The table below lists the mean nearest-neighbour distance and minimum direct gap of 8 crystals that contain boron. All values were calculated with rVV10 using the unnamed code.

| crystal | mean nearest-neighbour distance (Å) | minimum direct gap (eV) |
|---|---|---|
| ScB3N4 (Imm2) | 1.5211 | 0.516 |
| AlBN2 (Pmm2) | 1.5423 | 2.691 |
| AlB3N4 (P-6m2) | 1.5675 | 2.446 |
| AlB3As2N2 (Pmm2) | 1.6386 | 1.032 |
| ScBN2 (Cm) | 1.7160 | 0.303 |
| BP (Fmm2) | 1.8573 | 0.853 |
| BAs (zinc blende) | 2.0933 | 3.292 |
| AlBAs2 (Amm2) | 2.1011 | 0.746 |

For these crystals, knowledge of the mean nearest-neighbour distance gives no clear indication of the minimum direct gap. For ScB3N4 and AlBN2 the mean nearest-neighbour distance is practically the same, 1.5211 Å against 1.5423 Å. The minimum direct gap, however, is 0.516 eV in the one case and 2.691 eV in the other.